The table lists the density, density of states near the Fermi level and volume per atom of 11 crystals of space group R-3m that contain bismuth, calculated with PBEsol in GPAW. The mean atomic mass does not come from the calculations. It follows from the formula.

| crystal | density (g/cm³) | DOS within 0.2 eV of the Fermi level (states/eV per atom) | mean atomic mass (u) | volume per atom (Å³) |
|---|---|---|---|---|
| NaZn4Bi2 | 7.40 | 0.28 | 100.35 | 22.5 |
| GeBiTe2 | 7.83 | 0.48 | 134.20 | 28.5 |
| NaCu4Bi2 | 8.33 | 0.35 | 99.30 | 19.8 |
| NaAg4Bi2 | 9.12 | 0.28 | 124.63 | 22.7 |
| Pd3Bi2S2 | 9.41 | 0.45 | 114.48 | 20.2 |
| InBi | 9.52 | 0.56 | 161.90 | 28.2 |
| Bi | 10.10 | 0.11 | 208.98 | 34.3 |
| Pd3Bi2Te2 | 10.61 | 0.40 | 141.77 | 22.2 |
| CuBi | 10.75 | 0.46 | 136.26 | 21.1 |
| Ag2Bi | 10.95 | 0.31 | 141.57 | 21.5 |
| NaAu4Bi2 | 12.88 | 0.28 | 175.55 | 22.6 |

The density of states near the Fermi level and the volume per atom show no clear relation in this table. The density of states near the Fermi level ranges from 0.11 states/eV per atom for Bi to 0.56 states/eV per atom for InBi.